This table holds calculated band gaps for 9 crystals of three elements. The calculations used PBE as implemented in the unnamed code. Before these calculations, each structure was relaxed with r2SCAN. The mean atomic mass requires no calculation beyond the formula.

```
crystal   structure  mean atomic mass (u)  band gap (eV)
Ta3NbSi4       Pmmm                  93.5          0.000
TaNb2P3        Immm                  76.6          0.000
TaNb2N3        Immm                  68.1          0.000
TaNb2C3        Immm                  67.1          0.000
TlAsF6          R-3                  49.2          4.946
NaAsF6          R-3                  26.5          5.374
LiAsF6          R-3                  24.5          5.771
RbAsF6          R-3                  34.3          5.797
CsAsF6          R-3                  40.2          5.926
```

In most cases, the band gap is smaller where the mean atomic mass is higher. Compare CsAsF6 and NaAsF6: mean atomic mass 40.2 u against 26.5 u, band gap 5.926 eV against 5.374 eV. Despite the higher mean atomic mass, CsAsF6 has the larger band gap. Averaged over the 4 crystals that contain niobium, the band gap is 0.000 eV. Averaged over the others, it is 5.563 eV.